Calculated density of states near the Fermi level and net spin moment per atom for crystals of two elements

Listed below are 9 crystals of two elements together with their density of states near the Fermi level and net spin moment per atom. The values come from PBE calculations performed in SIESTA 5.4.2. All calculations start from structures relaxed with PBEsol. The mean atomic mass requires no calculation beyond the chemical formula of each crystal.

```
crystal	DOS within 0.2 eV of the Fermi level (states/eV per atom)	net moment per atom (μB)	mean atomic mass (u)
MgTi2 (P6_3/mmc)	1.55	0.40	40.01
Co2B (I4/mcm)	1.02	0.65	42.89
FeCu (R-3m)	0.81	1.26	59.70
Co2Cu (P2/m)	1.08	1.10	60.47
Ni3Pd (Fm-3m)	1.62	0.52	70.62
Co3Pd (Imm2)	0.90	1.39	70.80
Ni2Pt (I4/mmm)	1.56	0.54	104.16
Ni3Au2 (R-3m)	1.33	0.34	114.00
CoPt (P4/mmm)	1.10	1.12	127.01
```

In general, the density of states near the Fermi level falls as the net spin moment per atom rises, though not in every case. One departure concerns Ni3Pd and Ni3Au2. The net spin moment per atom is 0.52 μB for Ni3Pd and 0.34 μB for Ni3Au2, while the density of states near the Fermi level is 1.62 states/eV per atom and 1.33 states/eV per atom respectively, so the density of states near the Fermi level of Ni3Pd is higher despite the larger net spin moment per atom. A second departure is seen for CoPt relative to Co2B: the net spin moment per atom of CoPt is larger, 1.12 μB versus 0.65 μB, whereas its density of states near the Fermi level is higher, 1.10 states/eV per atom versus 1.02 states/eV per atom. A mean net spin moment per atom of 0.47 μB is found for the 3 crystals that contain nickel, against 0.99 μB for all other entries. The largest net spin moment per atom in the table belongs to Co3Pd (1.39 μB), and the smallest to Ni3Au2 (0.34 μB).